Calculated mean nearest-neighbour distance and density of crystals of space group P3_121

For 17 crystals of space group P3_121, the table gives the mean nearest-neighbour distance and density as we calculate them with PBEsol, using Quantum ESPRESSO 7.5. The formula alone gives the mean atomic mass, so this column is not a calculated result.

\begin{tabular}{lrrr}
\hline
crystal & mean atomic mass (u) & mean nearest-neighbour distance (Å) & density (g/cm³) \\
\hline
HgTe & 164.09 & 2.746 & 9.132 \\
HgS & 116.33 & 2.650 & 9.411 \\
GeSe2 & 76.86 & 2.389 & 4.889 \\
HfO2 & 70.16 & 1.932 & 4.822 \\
BaZnO2 & 58.68 & 2.099 & 5.866 \\
In2O3 & 55.53 & 2.129 & 7.602 \\
CdF2 & 50.14 & 2.203 & 6.388 \\
ZrO2 & 41.07 & 1.954 & 2.722 \\
Ga2O3 & 37.49 & 1.813 & 4.691 \\
InPO4 & 34.96 & 1.628 & 4.165 \\
GeO2 & 34.88 & 1.754 & 4.249 \\
BSbO4 & 32.76 & 1.545 & 4.734 \\
S & 32.06 & 2.074 & 2.150 \\
AlAsO4 & 27.65 & 1.715 & 3.327 \\
GaPO4 & 27.45 & 1.591 & 3.539 \\
FePO4 & 25.14 & 1.596 & 2.931 \\
BPO4 & 17.63 & 1.477 & 3.024 \\
\hline
\end{tabular}

S gives the lowest density we find in this table, 2.150 g/cm³, while HgS gives the highest density, 9.411 g/cm³. Sorting the rows by density shows that the mean atomic mass mostly grows along with it, so a higher density tends to mean a higher mean atomic mass. BSbO4 and ZrO2 go against this tendency: BSbO4 has the higher density (4.734 g/cm³ against 2.722 g/cm³), yet its mean atomic mass is lower, 32.76 u against 41.07 u. Although the atoms of ZrO2 are heavier, it is the less dense of the two because they take up more room, with a volume per atom of 25.05 Å³ against 11.49 Å³ for BSbO4.